**Gap between filled and empty levels and maximum atomic spin moment of point defects in crystals that contain zirconium**

The table below lists the gap between filled and empty levels and maximum atomic spin moment of 8 point defects in crystals that contain zirconium, calculated with PBE in CP2K 2026.2. Before these calculations, the structures had been relaxed with r2SCAN.

| crystal | crystal structure | defect | gap between filled and empty levels (eV) | max. spin moment of an atom (μB) |
|---|---|---|---|---|
| BaZr2PbO6 | I4mm | Ba interstitial, cell of 31 atoms | 0.00 | 0.0 |
| ZrO2 | P4_2/nmc | Y-doped, cell of 24 atoms | 0.00 | 0.1 |
| ZrSnS4 | Imma | S vacancy (next to 1 Sn and 2 Zr), cell of 23 atoms | 0.00 | 0.0 |
| Zr3TiO8 | I-42m | Cl-doped, cell of 24 atoms | 0.07 | 1.0 |
| Zr2HfTiO8 | C222 | Sb-doped, cell of 36 atoms | 0.20 | 0.4 |
| ZrHf3O8 | P-42m | Hf vacancy (site 1 of 2), cell of 23 atoms | 0.50 | 0.8 |
| ZrHfGe2O8 | I-4 | Ge vacancy (site 1 of 2), cell of 23 atoms | 0.58 | 0.8 |
| ZrSiO4 | C2 | 16.7% Ga | 1.05 | 0.5 |

For the 3 crystals that contain hafnium, the average maximum atomic spin moment is 0.7 μB. For all the others it is 0.3 μB. As a rule, a larger maximum atomic spin moment goes with a larger gap between filled and empty levels in this table, with some exceptions. This does not hold for Cl-doped Zr3TiO8 and ZrSiO4 with 16.7% Ga. Although Cl-doped Zr3TiO8 has a larger maximum atomic spin moment, 1.0 μB against 0.5 μB, its gap between filled and empty levels of 0.07 eV is smaller than the 1.05 eV of ZrSiO4 with 16.7% Ga.